## Calculated change in volume per atom and substitution energy of point defects in crystals that contain niobium

This table lists the change in volume per atom and substitution energy of 8 point defects in crystals that contain niobium. All values were calculated with r2SCAN in the unnamed plane-wave code.

\begin{tabular}{lrrrr}
\hline
crystal & crystal structure & defect & change in volume (\%) & substitution energy (eV) \\
\hline
Nb3Sn & Pm-3n & Ga-doped, cell of 32 atoms & -0.9 & 0.062 \\
TiNbRu2 & P4/mmm & Au-doped, cell of 32 atoms & 1.1 & 1.265 \\
KNbO3 & Amm2 & Zr-doped, cell of 40 atoms & 1.2 & 0.506 \\
NbO & Pm-3m & C-doped, cell of 24 atoms & 0.7 & 4.202 \\
Nb & bcc & W-doped, cell of 32 atoms & -0.4 & -0.061 \\
ScNbO4 & P2/c & Ca-doped, cell of 24 atoms & 3.2 & 4.250 \\
TaNb4N5 & P-6m2 & Ti-doped, cell of 40 atoms & -0.5 & -0.466 \\
NbMoN2 & Pmm2 & Ta-doped, cell of 32 atoms & 0.0 & 0.018 \\
\hline
\end{tabular}

There is a trend here. As the change in volume per atom goes up, the substitution energy tends to go up too. Expect some exceptions. Here is a case that breaks the rule. Zr-doped KNbO3 has a change in volume per atom of 1.2 %, C-doped NbO one of 0.7 %. So the change in volume per atom is larger for Zr-doped KNbO3. Its substitution energy is 0.506 eV, though, and that is lower than 4.202 eV for C-doped NbO. Start with the extremes. Ca-doped ScNbO4 has the highest substitution energy in the table, at 4.250 eV. Ti-doped TaNb4N5 has the lowest, at -0.466 eV. The mean substitution energy is 2.986 eV for the 3 crystals that contain oxygen. It is 0.164 eV for the others in the table.

Each defect is neutral. The energy counts atoms as taken from or given to the pure elements.